Below are 7 crystals that contain oxygen with their minimum direct gaps, as calculated using VASP with G0W0@r2SCAN. Structures used here had been relaxed beforehand with r2SCAN. Unlike the other columns, the mean atomic mass is taken from the formula rather than calculated. Some of these crystals exist only on paper, and calculations like these do not tell which ones can be made.

```
crystal    structure  mean atomic mass (u)  minimum direct gap (eV)
TaPb2BiO6       Pmm2                    90                      2.0
K2TaNbO6       Fm-3m                    45                      3.0
SbNO              Cc                    51                      3.5
K2TaNbO6          Cm                    45                      3.8
LiInO2      I4_1/amd                    38                      4.2
AsNO              Cc                    35                      5.6
PNO               Cc                    20                      8.4
```

Of all entries, PNO has the largest minimum direct gap at 8.4 eV, while TaPb2BiO6 has the smallest at 2.0 eV. As a general tendency, a larger minimum direct gap goes with a lower mean atomic mass in this table. Against the tendency, SbNO shows a larger minimum direct gap than K2TaNbO6 (Fm-3m) (3.5 eV vs. 3.0 eV), while its mean atomic mass is higher (51 u vs. 45 u). Along the series PNO 8.4 eV, AsNO 5.6 eV, SbNO 3.5 eV, one element moves down its group and the minimum direct gap falls at each step.